Calculations with PBE0 in PySCF were carried out for 11 crystals that contain selenium, and the resulting band gaps are tabulated below. Structures relaxed beforehand with r2SCAN+D3(BJ) were used. The mean atomic mass is not a calculated result but follows from the formula.

<table>
<tr><th>crystal</th><th>structure</th><th>mean atomic mass (u)</th><th>band gap (eV)</th></tr>
<tr><td>SeI2</td><td>rutile</td><td>110.9</td><td>2.27</td></tr>
<tr><td>ZrHfSe2S2</td><td>P3m1</td><td>82.0</td><td>2.07</td></tr>
<tr><td>MoSeS</td><td>R3m</td><td>69.0</td><td>2.02</td></tr>
<tr><td>HfSe2</td><td>CdI2 type</td><td>112.1</td><td>1.99</td></tr>
<tr><td>ZrSnSe2S2</td><td>P3m1</td><td>72.0</td><td>1.95</td></tr>
<tr><td>HfSnSe4</td><td>P-3m1</td><td>102.2</td><td>1.83</td></tr>
<tr><td>HfSnSe3S</td><td>P3m1</td><td>94.4</td><td>1.76</td></tr>
<tr><td>ZrSnSe4</td><td>P-3m1</td><td>87.6</td><td>1.64</td></tr>
<tr><td>ZrTiSe2S2</td><td>P3m1</td><td>60.2</td><td>1.47</td></tr>
<tr><td>HfSnSe2S2</td><td>P-3m1</td><td>86.5</td><td>1.46</td></tr>
<tr><td>ZnSnTeSe</td><td>P-6m2</td><td>97.7</td><td>1.33</td></tr>
</table>

No systematic connection between the band gap and the mean atomic mass can be made out from the values listed. The largest band gap in the table is found for SeI2 (2.27 eV), the smallest for ZnSnTeSe (1.33 eV).